The table lists the lattice parameters a of 7 crystals of space group P3m1 that contain iodine, calculated with PET-OMat-S+D3(BJ) in UPET. The mean atomic mass needed no calculation beyond the formula.

| crystal | a (Å) | mean atomic mass (u) |
|---|---|---|
| BiTeI | 4.35 | 154.49 |
| LuCuBiI | 4.46 | 143.60 |
| CaPb2I6 | 4.51 | 135.10 |
| LuCuSbI | 4.41 | 121.79 |
| LuCuAsI | 4.25 | 110.08 |
| LuCuPI | 4.16 | 99.10 |
| Zn2PI | 4.04 | 72.16 |

Of all entries, the lattice parameter a was largest for CaPb2I6 (4.51 Å) and smallest for Zn2PI (4.04 Å). On the whole, the mean atomic mass rose with the lattice parameter a, though not in every case. One exception was CaPb2I6: its lattice parameter a was larger than that of BiTeI (4.51 Å against 4.35 Å), yet its mean atomic mass was lower (135.10 u against 154.49 u). The lattice parameter a increased steadily along LuCuPI 4.16 Å, LuCuAsI 4.25 Å, LuCuSbI 4.41 Å, LuCuBiI 4.46 Å, where only one element changed down its group.

These calculations did not show whether all of these crystals can be made, and some exist only on paper.